## Computed bulk modulus and Poisson's ratio of selected crystals of two elements

This table gives calculated values of the bulk modulus and Poisson's ratio for 12 crystals of two elements. All calculations were carried out with AM05 in Quantum ESPRESSO 7.5.

| crystal | bulk modulus (GPa) | Poisson's ratio |
|---|---|---|
| SnSe (rock salt) | 53.61 | 0.2500 |
| ScSb (rock salt) | 71.69 | 0.2799 |
| AlP (zinc blende) | 84.64 | 0.2698 |
| BP (zinc blende) | 167.01 | 0.1312 |
| WO3 (P4/nmm) | 170.04 | 0.2633 |
| InN (rock salt) | 174.35 | 0.2550 |
| ScN (rock salt) | 208.61 | 0.1856 |
| WO3 (ReO3 type) | 244.75 | 0.2734 |
| ZrO2 (fluorite) | 250.53 | 0.3069 |
| HfO2 (fluorite) | 261.60 | 0.3047 |
| TiO2 (fluorite) | 267.24 | 0.3502 |
| TaN (rock salt) | 360.69 | 0.3363 |

Crystals with a higher bulk modulus tend to have a higher Poisson's ratio as well, although the trend is not perfect. Compare ScN with ScSb: ScN has the higher bulk modulus (208.61 GPa against 71.69 GPa) but the lower Poisson's ratio (0.1856 against 0.2799). The series TiO2 0.3502, ZrO2 0.3069, HfO2 0.3047 differs in one element only, taken successively down its group. Along it, the Poisson's ratio falls each time. Of the crystals in the table, 5 contain oxygen. Their mean Poisson's ratio is 0.2997, whereas that of the rest is 0.2440. Compare BP and WO3 (P4/nmm). Their bulk moduli are close, 167.01 GPa and 170.04 GPa, yet their Poisson's ratios are not: 0.1312 for BP against 0.2633 for WO3 (P4/nmm).